# Table of minimum direct gaps across crystals that contain nitrogen

This memo covers 8 crystals that contain nitrogen. Their minimum direct gaps come from LDA calculations run in Elk and are given in the table that follows. Keep in mind that the geometries come from an earlier relaxation with rev-vdW-DF2. The mean atomic mass in the table is not a calculated result. It follows directly from the formula.

```
crystal,minimum direct gap (eV),mean atomic mass (u)
Ge2NF (Aem2),0.65,44.6
BN (R3m),4.53,12.4
B2PN (P-6m2),0.49,16.7
GaN (P6_3/mmc),1.67,41.9
GaN (P-6m2),1.63,41.9
BN (P-6m2),4.26,12.4
AlN (P-6m2),1.78,20.5
BN (NiAs type),5.12,12.4
```

Sorting by mean atomic mass and by minimum direct gap gives broadly opposite orders, since crystals with a higher mean atomic mass tend to have a smaller minimum direct gap. When GaN (P6_3/mmc) and B2PN are compared, the tendency is reversed: GaN (P6_3/mmc) has the higher mean atomic mass, 41.9 u against 16.7 u, yet its minimum direct gap is larger, 1.67 eV against 0.49 eV.